### Crystals that contain gallium compared by formation energy, density and effective hole mass

This table gives calculated values of the formation energy, density and effective hole mass for 7 crystals that contain gallium, obtained with LDA in CP2K.

| crystal | structure | formation energy (eV/atom) | density (g/cm³) | hole mass (mₑ) |
|---|---|---|---|---|
| Al5GaAs3P3 | Pmm2 | -0.5271 | 3.4 | 0.3 |
| Al2GaSb2P | Cm | -0.2803 | 4.4 | 0.2 |
| ScAlGa2O6 | R3 | -2.8598 | 5.3 | 2.0 |
| AlGaInAs3 | Imm2 | -0.3302 | 5.0 | 0.1 |
| AlGa3InAs3P2 | Cm | -0.3609 | 4.8 | 0.1 |
| ScAlGaN3 | Imm2 | -1.3975 | 5.4 | 0.5 |
| Al4GaN5 | R3m | -1.5692 | 4.0 | 0.8 |

No crystal in the table exceeds the formation energy of Al2GaSb2P, which is -0.2803 eV/atom, and none falls below that of ScAlGa2O6, which is -2.8598 eV/atom. Sorted by effective hole mass, the crystals fall roughly into the reverse order by formation energy. A larger effective hole mass usually comes with a lower formation energy. Compare Al2GaSb2P (effective hole mass 0.2 mₑ, formation energy -0.2803 eV/atom) with AlGa3InAs3P2 (effective hole mass 0.1 mₑ, formation energy -0.3609 eV/atom). The effective hole mass is larger for Al2GaSb2P, but the formation energy is higher, contrary to the tendency. Volumes calculated with LDA are usually slightly smaller than measured ones. The densities are correspondingly slightly too high. A calculated result does not establish that a crystal can be made, and some of the crystals considered here exist only on paper.